Table of bulk modulus, Debye temperature and volume per atom for crystals that contain cobalt

For 18 crystals that contain cobalt, we calculated the bulk modulus, Debye temperature and volume per atom with MACE-MPA-0 in MACE, and the results are collected below. The column for mean atomic mass is derived from the formula alone and is not a calculated result.

\begin{tabular}{lrrrrr}
\hline
crystal & structure & mean atomic mass (u) & bulk modulus (GPa) & elastic Debye temperature (K) & volume per atom (Å³) \\
\hline
CoNi2 & CdI2 type & 59 & 209.55 & 507.35 & 10.967 \\
Fe3Co2Ni7 & Pmm2 & 58 & 199.83 & 498.04 & 11.193 \\
Co3Rh & Cmmm & 70 & 208.47 & 492.90 & 12.009 \\
Al2InFe3Co6 & Immm & 57 & 202.22 & 486.83 & 12.220 \\
AlCo2W & P4/mmm & 82 & 260.49 & 481.51 & 12.287 \\
MgFeCo2 & P4/mmm & 50 & 128.19 & 465.50 & 12.726 \\
Co3NiCu2 & Cm & 60 & 178.76 & 459.75 & 11.292 \\
TaNbCo5Ru & Pmm2 & 84 & 240.60 & 442.24 & 12.650 \\
TaVCo6 & Cmme & 73 & 209.91 & 436.00 & 11.762 \\
CoNi5Ir2Si8 & Pm & 60 & 170.48 & 433.79 & 12.678 \\
Al2CoNi3 & P4mm & 48 & 156.55 & 432.52 & 11.603 \\
Co3Pd2Si10 & C2/m & 45 & 173.24 & 429.03 & 14.198 \\
Co2Ni6Pd3Pt & Pmm2 & 82 & 195.63 & 393.09 & 12.582 \\
TaAlCoCu & P4mm & 83 & 180.70 & 390.30 & 13.402 \\
Mn3CoIr2Ge6 & Cmmm & 87 & 138.60 & 370.14 & 15.570 \\
Zn2CdCoO4 & Pm & 46 & 114.60 & 329.86 & 13.388 \\
FeCoNi4Pt6 & I4/mmm & 127 & 213.87 & 328.70 & 13.565 \\
Sc2CoPb & P4/mmm & 89 & 73.85 & 250.11 & 19.782 \\
\hline
\end{tabular}

Of all the entries, CoNi2 comes out with the highest Debye temperature (507.35 K) and Sc2CoPb with the lowest Debye temperature (250.11 K). There is a general tendency here: where the volume per atom is larger, the Debye temperature is usually lower. This does not hold for MgFeCo2 and Al2CoNi3. The volume per atom of MgFeCo2 is larger (12.726 Å³ against 11.603 Å³), but its Debye temperature of 465.50 K is higher than the 432.52 K of Al2CoNi3.